### Minimum optical phonon frequency, maximum zone-centre phonon frequency without LO shift and static permittivity calculated for crystals that contain nitrogen

The table gives the minimum optical phonon frequency, maximum zone-centre phonon frequency without LO shift and static permittivity calculated for 9 crystals that contain nitrogen. The calculations were performed with the unnamed plane-wave code at the r2SCAN level.

| crystal | structure | min. optical phonon at Γ (cm⁻¹) | max. phonon at Γ, no LO shift (cm⁻¹) | static relative permittivity |
|---|---|---|---|---|
| CuCSN | R3m | 119.2 | 2200.3 | 5 |
| Si2N2O | Cmc2_1 | 185.0 | 1081.4 | 6 |
| HfSi3Ge2N8 | Cc | 94.0 | 1027.2 | 9 |
| Si3Ge2SnN8 | Cc | 106.1 | 1025.7 | 9 |
| ZrSi3Ge2N8 | Cc | 113.2 | 1024.3 | 9 |
| Si2GeSn3N8 | Cm | 104.2 | 889.4 | 21 |
| AlN | wurtzite | 249.6 | 740.1 | 8 |
| GaN | wurtzite | 142.6 | 696.7 | 10 |
| Sc2AlGaN4 | I-4 | 230.8 | 656.9 | 11 |

In most cases, the maximum zone-centre phonon frequency without LO shift is lower where the static permittivity is higher. A deviation is observed for HfSi3Ge2N8 compared with AlN. Its static permittivity is higher (9 against 8), but its maximum zone-centre phonon frequency without LO shift (1027.2 cm⁻¹) is higher than that of AlN (740.1 cm⁻¹). Another deviation is observed for Si2GeSn3N8, whose static permittivity is higher than that of GaN (21 versus 10). Nevertheless, the maximum zone-centre phonon frequency without LO shift obtained for Si2GeSn3N8, 889.4 cm⁻¹, is higher than the 696.7 cm⁻¹ found for GaN.